Calculated change in volume per atom, distance to the site's neighbours and maximum gap near the Fermi level for point defects in crystals that contain oxygen

Values of change in volume per atom, distance to the site's neighbours and maximum gap near the Fermi level for 11 point defects in crystals that contain oxygen. They were calculated in VASP with PBE.

| crystal | crystal structure | defect | change in volume (%) | mean distance to neighbours (Å) | max. gap near the Fermi level (eV) |
|---|---|---|---|---|---|
| SrHfO3 | Imma | Ba-doped, cell of 30 atoms | 1.0 | 2.7731 | 3.97 |
| In3BiO6 | R3 | Pb-doped, cell of 30 atoms | 2.3 | 2.4133 | 1.10 |
| LiNbO3 | R3c | 12.5% Cd | 2.8 | 2.3546 | 2.99 |
| Mg3Zn5O8 | Imm2 | Bi-doped, cell of 32 atoms | 4.0 | 2.2644 | 1.61 |
| MgZnO2 | P3m1 | La-doped, −1% biaxial strain in the (0001) plane, cell of 36 atoms | 2.7 | 2.2641 | 1.63 |
| ScGaO3 | R3c | Sn-doped, cell of 40 atoms | 3.4 | 2.2204 | 2.76 |
| TiO2 | I4_1/amd | F-doped, cell of 30 atoms | 0.7 | 2.1387 | 2.23 |
| PbTiO3 | Cmm2 | F-doped, +1% biaxial strain in the (110) plane, cell of 30 atoms | 0.4 | 2.1170 | 2.25 |
| Sr2HfTiO6 | I4/m | N-doped, cell of 30 atoms | 0.7 | 2.0589 | 1.94 |
| ZrHfO4 | Cmmm | 12.5% Ga | −0.9 | 2.0549 | 3.48 |
| Si3Ge2O10 | C2 | In-doped, cell of 30 atoms | 3.4 | 2.0467 | 3.96 |

In this table, maximum gap near the Fermi level and distance to the site's neighbours show no clear relation. Ba-doped SrHfO3 has the largest maximum gap near the Fermi level in the table, 3.97 eV. Pb-doped In3BiO6 has the smallest maximum gap near the Fermi level, 1.10 eV. Ba-doped SrHfO3 and In-doped Si3Ge2O10 have nearly the same maximum gap near the Fermi level, 3.97 eV and 3.96 eV. Their distance to the site's neighbours differs clearly: 2.7731 Å for Ba-doped SrHfO3, 2.0467 Å for In-doped Si3Ge2O10.